## Density and volume per atom for crystals of space group P1

The table lists density and volume per atom for 15 crystals of space group P1, calculated with PET-MAD-S 1.6 in UPET. Unlike the other columns, mean atomic mass is taken from the formula rather than calculated.

```
crystal         density (g/cm³)  mean atomic mass (u)  volume per atom (Å³)
AlIn5SbAs3N2                5.8                 81.30                  23.3
Mg4Si3GeN8                  3.5                 22.89                  10.9
Cu2HgSiTe3Se                6.3                102.19                  26.8
Si6Ge3Sn2C                  4.3                 52.99                  20.7
ZrHf3SiCN2                 10.2                 86.85                  14.1
PtSn3P2                     7.4                102.19                  23.0
MgZn3Hg2Se6                 6.0                 91.29                  25.4
Zn4Cd8Te4Se5S3              5.4                 90.09                  27.8
Al3Ga5P4N4                  4.2                 38.09                  15.1
In8SbAs4PN2                 5.8                 87.44                  25.1
ZrHfTi2S8                   4.6                 51.83                  18.7
AlGa2In2As5                 5.1                 77.07                  24.9
TaNb3As3P                   8.7                 89.43                  17.1
MgAg2HgAs2S6                4.8                 65.24                  22.5
Al3GaPN3                    3.7                 27.96                  12.6
```

Of all entries, Zn4Cd8Te4Se5S3 has the largest volume per atom (27.8 Å³) and Mg4Si3GeN8 the smallest (10.9 Å³). Crystals with a larger volume per atom mostly have a higher mean atomic mass as well. Si6Ge3Sn2C and ZrHf3SiCN2 break the pattern. The volume per atom of Si6Ge3Sn2C is larger (20.7 Å³ against 14.1 Å³), but its mean atomic mass is lower (52.99 u against 86.85 u).